### Crystals of space group Pnnm: lattice parameter c and maximum zone-centre phonon frequency without LO shift

The table below lists the lattice parameter c and maximum zone-centre phonon frequency without LO shift of 13 crystals of space group Pnnm, all calculated with PBE in the unnamed code.

```
crystal   c (Å)  max. phonon at Γ, no LO shift (cm⁻¹)
La4Te3N2  4.216                                 474.4
La4Se3N2  4.127                                 492.4
La4S3N2   4.082                                 502.1
FeTe2     3.894                                 261.7
La4N2O3   3.703                                 563.7
RuSb2     3.226                                 234.1
Ge2Sn     3.138                                 208.9
RuAs2     3.010                                 292.6
PtGe2     2.993                                 238.3
Al2Sn     2.989                                 294.8
OsP2      2.947                                 521.9
SiGe2     2.947                                 302.1
RuP2      2.900                                 492.8
```

La4Te3N2 has the largest lattice parameter c in the table, at 4.216 Å, and RuP2 has the smallest lattice parameter c, at 2.900 Å. Taken side by side, the lattice parameter c and the maximum zone-centre phonon frequency without LO shift of these crystals scatter without a clear pattern. With nearly equal lattice parameter c (2.993 Å and 2.947 Å), PtGe2 and OsP2 still end up with quite different values of the maximum zone-centre phonon frequency without LO shift, 238.3 cm⁻¹ and 521.9 cm⁻¹. The mean lattice parameter c is 4.032 Å among the 4 crystals that contain lanthanum and 3.116 Å among the rest.